# Point defects in crystals that contain selenium: maximum gap near the Fermi level and change in volume per atom

Calculations with r2SCAN+rVV10 in the unnamed plane-wave code provided the maximum gap near the Fermi level and change in volume per atom of the 10 point defects in crystals that contain selenium in the table.

| crystal | crystal structure | defect | max. gap near the Fermi level (eV) | change in volume (%) |
|---|---|---|---|---|
| PbSe | rock salt | 3.7% Na | 0.66 | -1.103 |
| MnGa2Se4 | I-4 | Cr-doped, cell of 35 atoms | 0.57 | 0.265 |
| W4SeS7 | P3m1 | P-doped, cell of 48 atoms | 0.72 | -0.638 |
| Na2LiCuSe2 | P-6m2 | 5.56% Cl | 0.66 | 1.536 |
| WMoSe2S2 | Pm | Cl-doped, cell of 24 atoms | 0.53 | -0.134 |
| Ga3Se2S | P3m1 | Te-doped, cell of 36 atoms | 1.34 | 1.430 |
| HfSe2 | CdI2 type | 25% In | 0.50 | 0.082 |
| GaCuSe2 | I-42d | Te-doped, cell of 32 atoms | 0.30 | 2.116 |
| InSe | P-6m2 | C-doped, cell of 32 atoms | 0.38 | -2.496 |
| HfSnSe2S2 | P3m1 | As-doped, cell of 24 atoms | 0.67 | -0.090 |

The maximum gap near the Fermi level ranges from 0.30 eV for Te-doped GaCuSe2 to 1.34 eV for Te-doped Ga3Se2S. No clear relation between the maximum gap near the Fermi level and the change in volume per atom is apparent in this table.